Screening films with (010) faces by mean nearest-neighbour distance and surface energy

For each of 18 films with (010) faces, we calculated the mean nearest-neighbour distance and surface energy with MACE-MPA-0, using MACE.

| crystal | crystal structure | film | mean nearest-neighbour distance (Å) | surface energy (J/m²) |
|---|---|---|---|---|
| GaAlSb2(010) | Cm | 11.2 Å | 2.79 | 0.25 |
| PbCO3(010) | Pnma | 10.5 Å | 1.54 | 0.32 |
| GaIn2Sb2As(010) | Imm2 | 19.9 Å | 2.66 | 0.38 |
| YTaO4(010) | P2/c | 16.6 Å | 1.98 | 0.60 |
| NiSb2(010) | Pnnm | 15.7 Å | 2.54 | 0.60 |
| HfTiO4(010) | Pc | 4.9 Å | 1.92 | 0.65 |
| AlNi2As(010) | Pmc2_1 | 5.7 Å | 2.36 | 0.76 |
| PbO2(010) | Pbcn | 8.9 Å | 2.15 | 0.82 |
| ZrGeO4(010) | Cmmm | 13.4 Å | 1.95 | 0.87 |
| YZrPt2(010) | Amm2 | 5.3 Å | 2.74 | 1.36 |
| FeCoAs2(010) | Pmn2_1 | 15.6 Å | 2.33 | 1.74 |
| Ag2W3(010) | Fmmm | 6.7 Å | 2.75 | 1.91 |
| CaZrCo4Si4(010) | C2/m | 7.6 Å | 2.35 | 1.95 |
| ScCoSi(010) | Pnma | 8.0 Å | 2.39 | 1.98 |
| ZrTa4C5(010) | Immm | 6.8 Å | 2.18 | 2.00 |
| Ta2NbCN2(010) | Amm2 | 13.8 Å | 2.08 | 2.52 |
| MnW(010) | Cmm2 | 6.4 Å | 2.56 | 2.62 |
| TaW(010) | Cmmm | 13.8 Å | 2.77 | 2.78 |

GaAlSb2(010) and TaW(010) mark the lower and upper limits of the surface energy, with 0.25 J/m² and 2.78 J/m² respectively. Set against the mean nearest-neighbour distance, the surface energy of these crystals shows no evident trend.